**Calculated minimum optical phonon frequency, lattice parameter c, band gap and volume per atom of crystals of space group Pmmn**

For 7 crystals of space group Pmmn, the table gives the minimum optical phonon frequency, lattice parameter c, band gap and volume per atom as calculated with PBEsol. The calculations were run in GPAW.

| crystal | min. optical phonon at Γ (cm⁻¹) | c (Å) | band gap (eV) | volume per atom (Å³) |
|---|---|---|---|---|
| NiSi | 178 | 4.69 | 0.0 | 11.36 |
| CoCu | 137 | 5.03 | 0.0 | 10.94 |
| TiNiSi2 | 136 | 4.85 | 0.0 | 13.06 |
| ScInN2 | 113 | 6.40 | 1.7 | 11.82 |
| Ta2S5 | 21 | 5.11 | 0.2 | 25.32 |
| Cs3AgGe4 | 20 | 6.20 | 0.9 | 35.45 |
| Cs3CuGe4 | 20 | 5.90 | 0.9 | 34.11 |

Across most of the table, the crystals with a higher minimum optical phonon frequency are the ones with a smaller volume per atom. This does not hold for NiSi and CoCu. Although NiSi has the higher minimum optical phonon frequency of the two (178 cm⁻¹ against 137 cm⁻¹), its volume per atom is larger, at 11.36 Å³ against 10.94 Å³.